**Crystals that contain copper: densities of states near the Fermi level**

We calculated the densities of states near the Fermi level of 10 crystals that contain copper with PBEsol, using Quantum ESPRESSO 7.5, and collected the results in the table. The structures used here come from an earlier relaxation with PBE, a different method. Mean atomic masses were taken from the formulas, not from the calculations.

| crystal | mean atomic mass (u) | DOS within 0.2 eV of the Fermi level (states/eV per atom) |
|---|---|---|
| Al3Co2CuW2 (Pmmm) | 78.8 | 0.78 |
| CaCuSO (Cmcm) | 37.9 | 0.60 |
| ZnCu2SiO4 (P-3m1) | 35.6 | 0.37 |
| SrCaCu2Se4 (P4/mmm) | 71.3 | 0.32 |
| Al5Cu3AgAu (Cm) | 63.0 | 0.23 |
| MnCu5 (P2/m) | 62.1 | 0.47 |
| TiCu (WC type) | 55.7 | 1.19 |
| Ti2Cu3RuW2 (I4mm) | 94.4 | 0.79 |
| Cu2Rh (I4/mmm) | 76.7 | 1.09 |
| CuSnP2 (I-42d) | 61.1 | 0.52 |

Among these crystals, Al5Cu3AgAu has the lowest density of states near the Fermi level (0.23 states/eV per atom) and TiCu the highest (1.19 states/eV per atom). Knowing the density of states near the Fermi level of a crystal here tells you little about its mean atomic mass.